Calculations with PBE in the unnamed code provided the densities of 15 crystals that contain molybdenum, which are listed in the table below. The mean atomic mass requires no calculation, since it is determined by the formula alone.

| crystal | structure | density (g/cm³) | mean atomic mass (u) |
|---|---|---|---|
| BeMo | NiAs type | 7.08 | 52 |
| Mo5Si2 | P4/mmm | 8.04 | 77 |
| Mo2Ge | P4/mmm | 7.01 | 88 |
| Sc4Mo | Pm-3m | 3.57 | 55 |
| Co2Mo | P6/mmm | 9.59 | 71 |
| KMoC | P4/nmm | 2.79 | 49 |
| W2MoC4 | P4/mmm | 10.79 | 73 |
| Mo3Si | Im-3m | 7.67 | 79 |
| Ta6Mo | R-3m | 15.69 | 169 |
| MoGe | WC type | 8.71 | 84 |
| W3MoB | Pm-3m | 14.75 | 132 |
| WMo5 | P4/mmm | 11.59 | 111 |
| TiMo2Ge6 | Fmmm | 7.97 | 75 |
| MoS2 | Cmcm | 4.91 | 53 |
| Ga3Mo | Cu3Au type | 8.11 | 76 |

The density and the mean atomic mass tend to rise together: where the density is higher, the mean atomic mass is mostly higher too. Co2Mo and Mo2Ge run against this tendency. Co2Mo has the higher density of the two (9.59 g/cm³ and 7.01 g/cm³), while its mean atomic mass is lower (71 u and 88 u). The smaller density of Mo2Ge relative to Co2Mo comes from the volume per atom alone: 20.89 Å³ for Mo2Ge and 12.35 Å³ for Co2Mo. This outweighs the heavier atoms of Mo2Ge. Likewise, W2MoC4 has a higher density than Mo3Si (10.79 g/cm³ versus 7.67 g/cm³), while its mean atomic mass is lower, at 73 u against 79 u. Mo3Si has heavier atoms than W2MoC4, yet it is less dense. Its volume per atom is 17.10 Å³ against 11.25 Å³, and this accounts for the difference. The mean density is 12.38 g/cm³ among the 3 crystals that contain tungsten and 7.59 g/cm³ among the others.